Crystals that contain sulfur, with band gap, formation energy, density and volume per atom

Here are 10 crystals that contain sulfur. The band gap, formation energy, density and volume per atom in each row come from WC calculations run in GPAW.

| crystal | band gap (eV) | formation energy (eV/atom) | density (g/cm³) | volume per atom (Å³) |
|---|---|---|---|---|
| CdHgS2 (P6_3mc) | 0.156 | −0.4157 | 6.218 | 25.18 |
| Zn2SeS (R-3m) | 0.000 | −0.4787 | 5.877 | 17.08 |
| Cd3HgSe2S2 (P3m1) | 0.169 | −0.4888 | 5.932 | 26.59 |
| Cd2SeS (R-3m) | 0.000 | −0.5059 | 6.655 | 20.95 |
| BeCd2HgS4 (Pmm2) | 0.882 | −0.5998 | 5.366 | 21.76 |
| LiSbS2 (P3m1) | 0.449 | −0.6034 | 3.245 | 24.66 |
| AlAgS2 (I-42d) | 1.776 | −0.7700 | 3.979 | 20.76 |
| Mg3ZnS4 (P-43m) | 2.831 | −1.2752 | 2.549 | 21.70 |
| KPH2SO3 (Cm) | 4.612 | −1.5482 | 2.192 | 14.41 |
| Sr3SO2 (P-3m1) | 2.166 | −2.5171 | 4.566 | 19.82 |

The density ranges from 2.192 g/cm³ for KPH2SO3 up to 6.655 g/cm³ for Cd2SeS. Crystals with a higher density mostly have a smaller band gap. Sr3SO2 and LiSbS2 go against this. Sr3SO2 has the higher density, 4.566 g/cm³ to 3.245 g/cm³, while its band gap of 2.166 eV is larger than the 0.449 eV of LiSbS2.